### Table of distance to the site's neighbours and substitution energy: aluminium-doped crystals

Listed below are distance to the site's neighbours and substitution energy of 7 aluminium-doped crystals. All values were calculated with PBEsol using VASP.

\begin{tabular}{lrrrr}
\hline
crystal & crystal structure & defect & mean distance to neighbours (Å) & substitution energy (eV) \\
\hline
FeCo3Ni3Pt & P-4m2 & Al-doped, cell of 32 atoms & 2.569 & -1.5 \\
Si3Sn3N8 & C2 & Al-doped, cell of 28 atoms & 1.931 & 0.5 \\
W3Si5Ge & Cm & Al-doped, cell of 27 atoms & 2.646 & 0.2 \\
PbO2 & P4\_2/mnm & Al-doped, cell of 24 atoms & 1.960 & -3.2 \\
FeNiAs4 & R-3m & Al-doped, cell of 24 atoms & 2.638 & 0.3 \\
Mg2Cd3Te5 & R3m & Al-doped, cell of 30 atoms & 2.704 & 1.0 \\
Pt3Pb & Cu3Au type & Al-doped, cell of 32 atoms & 2.773 & -2.5 \\
\hline
\end{tabular}

Al-doped Pt3Pb has the largest distance to the site's neighbours in the table, 2.773 Å. The smallest belongs to Al-doped Si3Sn3N8, with 1.931 Å. In these data, distance to the site's neighbours does not follow substitution energy in any clear way. The defects carry no charge, and their energies assume exchange of atoms with the pure elements.